## Worked example: density and volume per atom of crystals of space group P-4m2 that contain antimony

Consider the 16 crystals of space group P-4m2 that contain antimony in the table below, whose density and volume per atom have been obtained from PBEsol calculations run in Quantum ESPRESSO. Unlike the other columns, the mean atomic mass needs no calculation of this kind, since it follows from the formula.

```
crystal	mean atomic mass (u)	density (g/cm³)	volume per atom (Å³)
YScPt2Sb2	127.9	9.6	22.041
Zn2GaNiSb2	83.8	7.2	19.341
Sc2NiPdSb2	83.1	7.1	19.530
In2SbN	91.4	6.5	23.478
BSbN2	40.1	6.4	10.354
Ga2SbN	68.8	6.2	18.353
B2SbAs	54.6	5.8	15.674
GaInSb2	107.0	5.7	31.415
In2SbAs	106.6	5.7	31.304
Ga2SbAs	84.0	5.5	25.567
AlGaIn2Sb4	101.7	5.4	31.550
GaSbAs2	85.3	5.2	27.353
Al2Ga2Sb3N	71.6	5.0	23.557
AlBSb2	70.3	5.0	23.195
B2SbP	43.6	5.0	14.440
Al2SbAs	62.7	4.0	25.898
```

The volume per atom ranges from 10.354 Å³ for BSbN2 up to 31.550 Å³ for AlGaIn2Sb4. As a rule, though not without exceptions, a larger volume per atom goes together with a higher mean atomic mass in this table. GaSbAs2 and YScPt2Sb2 go against this tendency. GaSbAs2 has the larger volume per atom (27.353 Å³ against 22.041 Å³), yet its mean atomic mass is lower: 85.3 u against 127.9 u. The same kind of reversal occurs for Al2SbAs relative to Zn2GaNiSb2. Here Al2SbAs is the crystal with the larger volume per atom, 25.898 Å³ as opposed to 19.341 Å³, while its mean atomic mass turns out to be lower than that of Zn2GaNiSb2 (62.7 u against 83.8 u). Among the crystals, 4 contain boron. Their mean volume per atom is 15.916 Å³, against 24.949 Å³ for the others. Consider B2SbAs 15.674 Å³, Al2SbAs 25.898 Å³, Ga2SbAs 25.567 Å³, In2SbAs 31.304 Å³. Although one element simply moves down its group, the volume per atom follows no steady trend.